### Calculated volume per atom and minimum direct gap for crystals of four elements

The following table contains calculated values: the volume per atom and minimum direct gap of 14 crystals of four elements, obtained with rev-vdW-DF2 in VASP.

| crystal | volume per atom (Å³) | minimum direct gap (eV) |
|---|---|---|
| GeSnBi2Te5 (R3m) | 33.064 | 0.371 |
| LaGe2SbTe5 (P3m1) | 31.498 | 0.668 |
| Bi6Te3Se4S2 (Cm) | 30.222 | 0.696 |
| In6TeSe2S3 (Cm) | 29.371 | 0.316 |
| Zn2SnTeSe2 (P3m1) | 26.864 | 0.528 |
| Ge2SnTeSe2 (P3m1) | 26.035 | 0.378 |
| WMoTe3Se (Pm) | 24.308 | 0.860 |
| Ge4TeSeS2 (Cm) | 23.537 | 0.907 |
| HfSnSeS3 (P3m1) | 23.186 | 1.385 |
| AlGe2BiS5 (P3m1) | 20.990 | 0.748 |
| TaSn2SbO6 (Pmm2) | 15.925 | 1.181 |
| Al2B4P3N3 (Amm2) | 13.902 | 1.311 |
| AlB3P2N2 (P-6m2) | 13.408 | 0.669 |
| AlGaB2N4 (P-6m2) | 11.724 | 1.869 |

On the whole, the crystals with the larger minimum direct gap are those with the smaller volume per atom. An exception is Ge4TeSeS2. Its minimum direct gap of 0.907 eV exceeds the 0.669 eV of AlB3P2N2, but its volume per atom, 23.537 Å³, is larger than that of AlB3P2N2, 13.408 Å³.

Although the minimum direct gap is almost equal for LaGe2SbTe5 (0.668 eV) and AlB3P2N2 (0.669 eV), the volume per atom differs markedly, at 31.498 Å³ against 13.408 Å³. Averaged over the 3 crystals that contain boron, the volume per atom is 13.011 Å³. For the remaining crystals the mean is 25.909 Å³. The volume per atom ranges from 11.724 Å³ for AlGaB2N4 to 33.064 Å³ for GeSnBi2Te5.